Table of mean nearest-neighbour distance and surface energy for films with (10-10) faces

For 9 films with (10-10) faces, we calculated the mean nearest-neighbour distance and surface energy with SevenNet-0 in SevenNet, and the results are listed in the table.

| crystal | crystal structure | film | mean nearest-neighbour distance (Å) | surface energy (J/m²) |
|---|---|---|---|---|
| PtBi(10-10) | NiAs type | 3.8 Å | 2.8173 | 0.523 |
| MoP(10-10) | NiAs type | 11.1 Å | 2.4282 | 1.149 |
| CaMg2(10-10) | P6_3/mmc | 10.8 Å | 3.2350 | 0.394 |
| WN(10-10) | wurtzite | 7.5 Å | 2.0120 | 1.224 |
| GaCuO2(10-10) | P6_3/mmc | 7.9 Å | 1.8863 | 0.590 |
| BaMg2(10-10) | P6_3/mmc | 11.4 Å | 3.3390 | 0.220 |
| GaN(10-10) | wurtzite | 5.6 Å | 1.8536 | 1.359 |
| HfTa2C3(10-10) | P-3m1 | 11.1 Å | 2.1510 | 3.388 |
| Mg3N2(10-10) | P6_3/mmc | 6.0 Å | 2.0467 | 1.076 |

As a rule, the crystals with a larger mean nearest-neighbour distance have a lower surface energy, though the rule is not strict. HfTa2C3(10-10) and GaCuO2(10-10) run against this: HfTa2C3(10-10) has the larger mean nearest-neighbour distance (2.1510 Å against 1.8863 Å), yet its surface energy is higher (3.388 J/m² against 0.590 J/m²). The 3 crystals that contain magnesium have a mean surface energy of 0.563 J/m². For the others the mean is 1.372 J/m².